# Comparison of point defects in crystals that contain titanium by calculated maximum atomic spin moment and gap between filled and empty levels

The table collects the calculated maximum atomic spin moment and gap between filled and empty levels of 6 point defects in crystals that contain titanium, obtained with PBE0 as implemented in VASP. The crystal structures had previously been relaxed with PBE.

```
crystal    crystal structure                                       defect  max. spin moment of an atom (μB)  gap between filled and empty levels (eV)
Sr3Ti2O7              I4/mmm  Sr vacancy (12-fold site), cell of 23 atoms                               0.4                                     0.000
TiSiC2                P6_3mc                    P-doped, cell of 32 atoms                               0.2                                     1.398
HfTiSi2O8               Cmmm             F interstitial, cell of 25 atoms                               0.4                                     2.498
HfTiO4                    Cm                                      12.5% N                               0.6                                     2.995
TiSiO4                  Cmmm                    V-doped, cell of 24 atoms                               0.9                                     3.399
LiTiFeO4                Imm2             O interstitial, cell of 29 atoms                               4.1                                     4.095
```

The largest maximum atomic spin moment in the table is found for the O interstitial in LiTiFeO4 (4.1 μB), and the smallest maximum atomic spin moment for P-doped TiSiC2 (0.2 μB). A broad positive relation between maximum atomic spin moment and gap between filled and empty levels is seen: the crystals with a larger maximum atomic spin moment mostly show a larger gap between filled and empty levels. One deviation is seen for the Sr vacancy in Sr3Ti2O7 compared with P-doped TiSiC2: the maximum atomic spin moment is larger for the Sr vacancy in Sr3Ti2O7 (0.4 μB) than for P-doped TiSiC2 (0.2 μB), whereas the gap between filled and empty levels of the Sr vacancy in Sr3Ti2O7 (0.000 eV) is smaller than that of P-doped TiSiC2 (1.398 eV).